Listed are 9 carbon-doped crystals that contain germanium together with their substitution energy, gap between filled and empty levels, change in volume per atom and distance to the site's neighbours. The numbers come from calculations with PBEsol, run in the unnamed plane-wave code.

| crystal | crystal structure | defect | substitution energy (eV) | gap between filled and empty levels (eV) | change in volume (%) | mean distance to neighbours (Å) |
|---|---|---|---|---|---|---|
| SiGe5N8 | Cc | C-doped, cell of 28 atoms | 3.11 | 0.958 | 0.789 | 1.90 |
| Si5GeN8 | Pm | C-doped, cell of 42 atoms | 3.64 | 0.495 | 0.866 | 1.81 |
| SiGe | R-3m | C-doped, cell of 28 atoms | 1.44 | 0.389 | -4.503 | 2.03 |
| HfGe2N4 | Cc | C-doped, cell of 28 atoms | 2.52 | 0.277 | 0.975 | 1.95 |
| Ge2SnN4 | Imma | C-doped, cell of 28 atoms | 2.94 | 0.000 | 0.876 | 2.07 |
| SiGe2Sn | P-4m2 | C-doped, cell of 32 atoms | 1.77 | 0.000 | -3.902 | 2.12 |
| Hg2SiGeP4 | I-4 | C-doped, cell of 40 atoms | 2.49 | 0.000 | -2.384 | 2.07 |
| Ge3N4 | Fd-3m | C-doped, cell of 28 atoms | 3.26 | 0.000 | 0.973 | 1.99 |
| Si3Ge3N8 | Cc | C-doped, cell of 28 atoms | 3.19 | 0.000 | 1.081 | 1.85 |

Crystals with a larger distance to the site's neighbours tend to have a lower substitution energy, though the trend has exceptions. The trend does not hold for C-doped Ge3N4 compared with C-doped SiGe5N8. Although C-doped Ge3N4 has the larger distance to the site's neighbours, 1.99 Å against 1.90 Å, its substitution energy of 3.26 eV is higher than the 3.11 eV of C-doped SiGe5N8. The 6 crystals that contain nitrogen have a mean substitution energy of 3.11 eV. The others average 1.90 eV. At 3.64 eV, C-doped Si5GeN8 tops the table in substitution energy, while C-doped SiGe sits at the bottom with 1.44 eV.